For this report, the density and Fermi velocity of 12 crystals that contain titanium were calculated with PBEsol using VASP 6.6.1, and the results are collected in the following table.

```
crystal	density (g/cm³)	mean Fermi velocity (×10⁵ m/s)
ZrTi2 (P-6m2)	5.671	2.407
TiTa (P-3m1)	10.936	2.985
Ti2Ni (P-3m1)	5.960	3.142
Ti2HgSn (Pmmm)	9.467	3.146
TiCdPd2 (P4/mmm)	9.609	3.220
TiCoPtRu (Pmmm)	12.717	3.444
ZrTiSiGe (Pm)	6.025	3.485
TiWPC (R3m)	9.146	3.918
TiTaGe2 (R-3m)	9.053	4.087
TiRe2Mo (Heusler)	14.471	4.200
TiAlW (P-6m2)	9.215	5.028
TiWC2 (P-6m2)	9.024	6.133
```

The density does not follow the Fermi velocity in any obvious pattern across this set of crystals. The Fermi velocity ranges from 2.407 ×10⁵ m/s for ZrTi2, which has the lowest Fermi velocity, up to 6.133 ×10⁵ m/s for TiWC2, which has the highest Fermi velocity.